**Calculated values of ionisation energy and minimum direct gap for films that contain caesium**

Using GPAW 26.7.0, PBE calculations were carried out for 9 films that contain caesium. The table holds their calculated ionisation energy and minimum direct gap.

| crystal | crystal structure | film | ionisation energy (eV) | minimum direct gap (eV) |
|---|---|---|---|---|
| CsNaCl2(11-20) | R-3m | 8.9 Å | 5.867 | 4.444 |
| Cs2KScCl6(110) | Fm-3m | 11.7 Å | 6.597 | 3.697 |
| CsTlICl(110) | P4mm | 10.6 Å | 5.018 | 2.890 |
| CsGaS2(001) | C2/c | 11.0 Å | 5.240 | 2.647 |
| CsI3(001) | Pnma | 10.5 Å | 6.040 | 1.925 |
| CsPbBr3(100) | I4/mcm | 4.2 Å | 5.889 | 1.910 |
| CsRbSnBr6(110) | F-43m | 15.7 Å | 6.639 | 1.497 |
| Cs2Rb2Se3S3(010) | Cm | 15.9 Å | 4.425 | 1.040 |
| Cs2SnI4Br2(110) | Imm2 | 20.6 Å | 5.776 | 0.655 |

The minimum direct gap was largest for CsNaCl2(11-20), with 4.444 eV, and smallest for Cs2SnI4Br2(110), with 0.655 eV. Sorting by the ionisation energy did not bring the minimum direct gap into any clear order here. The ionisation energy hardly differed between CsNaCl2(11-20) (5.867 eV) and CsPbBr3(100) (5.889 eV), while the minimum direct gap did: 4.444 eV against 1.910 eV. For the 3 entries that contain chlorine, the mean minimum direct gap came to 3.677 eV. For the others it came to 1.612 eV.